### Computed densities of states near the Fermi level of crystals of space group R-3m

Below are r2SCAN values of densities of states near the Fermi level for 7 crystals of space group R-3m, obtained with GPAW 26.7.0. Unlike the other columns, the mean atomic mass is fixed by the formula alone.

| crystal | mean atomic mass (u) | DOS within 0.2 eV of the Fermi level (states/eV per atom) |
|---|---|---|
| TiNbAl3Co3 | 49.8 | 0.460 |
| NbMn | 73.9 | 0.856 |
| NaNiO2 | 28.4 | 0.530 |
| Ta2W4Mo | 170.5 | 0.371 |
| HgSnSe2 | 119.3 | 0.369 |
| TiNbN2 | 42.2 | 0.415 |
| Sc2CO | 29.5 | 0.030 |

The density of states near the Fermi level is highest for NbMn, at 0.856 states/eV per atom, and lowest for Sc2CO, at 0.030 states/eV per atom. Sorting by density of states near the Fermi level reveals no consistent pattern in the mean atomic mass. The 3 crystals that contain niobium have a mean density of states near the Fermi level of 0.577 states/eV per atom, against 0.325 states/eV per atom for the rest.